The table below lists the density of states near the Fermi level and maximum atomic spin moment of 10 point defects in crystals that contain arsenic, calculated with r2SCAN in VASP. The geometries were not relaxed in these calculations but taken from an earlier relaxation with PBEsol.

\begin{tabular}{lrrrr}
\hline
crystal & crystal structure & defect & DOS within 0.4 eV of the Fermi level (states/eV per atom) & max. spin moment of an atom (μB) \\
\hline
Fe2As & P4/nmm & Ni-doped, cell of 24 atoms & 0.791 & 2.789 \\
SrFe2As2 & I4/mmm & As vacancy, cell of 24 atoms & 0.744 & 2.591 \\
SrMn2As2 & P-3m1 & Ge-doped, cell of 30 atoms & 0.735 & 3.636 \\
MnCrAs & P4/nmm & Ti-doped, cell of 24 atoms & 0.648 & 3.530 \\
SrCo2As2 & I4/mmm & As vacancy, cell of 24 atoms & 0.621 & 1.454 \\
LiFeAs & P4/nmm & 25\% Ga & 0.587 & 2.165 \\
BaRu2As2 & I4/mmm & 25\% Cr & 0.546 & 3.094 \\
Ca3VAs2C & P-6m2 & Ta-doped, cell of 28 atoms & 0.529 & 2.122 \\
CaCo2As2 & I4/mmm & 25\% Cu & 0.473 & 0.983 \\
LiMnAs & P4/nmm & Mn-on-As antisite, cell of 24 atoms & 0.259 & 3.921 \\
\hline
\end{tabular}

The highest density of states near the Fermi level in the table belongs to Ni-doped Fe2As, at 0.791 states/eV per atom. The lowest belongs to the Mn-on-As antisite in LiMnAs, at 0.259 states/eV per atom. Comparing the density of states near the Fermi level with the maximum atomic spin moment across the table reveals no clear pattern. Of the crystals in the table, 3 contain iron. Their mean density of states near the Fermi level is 0.707 states/eV per atom, while that of the other crystals is 0.544 states/eV per atom.